Calculated layer spacing, ionisation energy, maximum atomic spin moment and energy above the bulk of sheets that contain manganese

The table below lists the layer spacing, ionisation energy, maximum atomic spin moment and energy above the bulk of 9 sheets that contain manganese, all calculated with rev-vdW-DF2 in VASP.

```
crystal       form  layer spacing (Å)  ionisation energy (eV)  max. spin moment of an atom (μB)  energy above the bulk (J/m²)
MnPtS4    2 layers              5.335                   5.927                             2.891                          0.39
MnBi2Te4  2 layers             13.735                   4.808                             4.163                          0.33
TiMnI6    2 layers              6.557                   5.666                             4.203                          0.25
MnBi2S4   2 layers             12.363                   5.742                             4.267                          0.29
MnI2      3 layers              6.796                   5.495                             4.340                          0.23
MnGeCl6   2 layers              5.785                   6.412                             4.372                          0.21
MnCl2     2 layers              5.849                   6.414                             4.436                          0.21
MnCdCl4   2 layers              5.857                   6.542                             4.436                          0.21
MnH2O2    2 layers              4.633                   2.120                             4.494                          0.48
```

There is a tendency, rather than a strict rule, for a higher energy above the bulk to accompany a lower ionisation energy. Compare MnPtS4 with MnI2. The energy above the bulk is 0.39 J/m² for MnPtS4 and 0.23 J/m² for MnI2, so MnPtS4 has the higher energy above the bulk, but its ionisation energy is higher: 5.927 eV against 5.495 eV.